This table gives calculated values of the defect formation energy and gap between filled and empty levels for 8 point defects in crystals that contain cadmium. All calculations were carried out with r2SCAN in GPAW 26.7.0.

```
crystal,crystal structure,defect,defect formation energy (eV),gap between filled and empty levels (eV)
KCdSb,P4/nmm,"Sb-on-Cd antisite, cell of 24 atoms",1.7,0.0
Mg4ZnCdO6,P2/m,"Mg vacancy (site 2 of 2), cell of 23 atoms",8.0,0.0
Cd5Se4S,Imm2,"Cd vacancy (next to 4 Se), cell of 29 atoms",3.9,0.0
Cd5HgS6,P3m1,"Hg-on-Cd antisite (site 3 of 5), cell of 36 atoms",1.1,1.0
ZnCdTe2,P-4m2,"Te-on-Cd antisite, cell of 32 atoms",2.6,1.1
Cd2TeSe,C222,"Se vacancy (site 2 of 2), cell of 23 atoms",3.2,1.3
CdSe,zinc blende,"Se vacancy, cell of 31 atoms",3.3,1.8
Mg4CdSe5,R3m,"Se vacancy (site 1 of 5), cell of 29 atoms",3.9,2.1
```

The Mg vacancy in Mg4ZnCdO6 has the highest defect formation energy in the table, at 8.0 eV, whereas the lowest defect formation energy belongs to the Hg-on-Cd antisite in Cd5HgS6, at 1.1 eV. In this table there is no clear relation between the defect formation energy and the gap between filled and empty levels. We treat the defects as neutral and give their energies for exchange of atoms with the pure elements.